### Calculated band gap and volume per atom of crystals that contain oxygen

Runs with r2SCAN+rVV10 in the unnamed code give the band gap and volume per atom of 8 crystals that contain oxygen shown below.

| crystal | structure | band gap (eV) | volume per atom (Å³) |
|---|---|---|---|
| La2ScAlO6 | C2/m | 4.44 | 12.0 |
| Hf3SnO8 | I-42m | 4.44 | 11.1 |
| ThZrTiO6 | Cm | 3.70 | 13.7 |
| La2ZrPbO6 | R32 | 2.02 | 17.2 |
| SnO2 | P4_2/nmc | 1.72 | 11.3 |
| Y3O | P6_322 | 0.00 | 23.1 |
| CdSn3O4 | Amm2 | 0.00 | 16.8 |
| Zr3O | P6_322 | 0.00 | 17.8 |

Sorting by band gap roughly reverses the order by volume per atom: the larger the band gap, the smaller the volume per atom, on the whole. Exceptions exist, among them ThZrTiO6 and SnO2. The band gap of ThZrTiO6 is larger (3.70 eV versus 1.72 eV), while its volume per atom is larger (13.7 Å³ versus 11.3 Å³). Crystals that contain tin (3 in the table) average 13.1 Å³ in volume per atom, against 16.8 Å³ for the others. The volume per atom is largest for Y3O, at 23.1 Å³, and smallest for Hf3SnO8, at 11.1 Å³.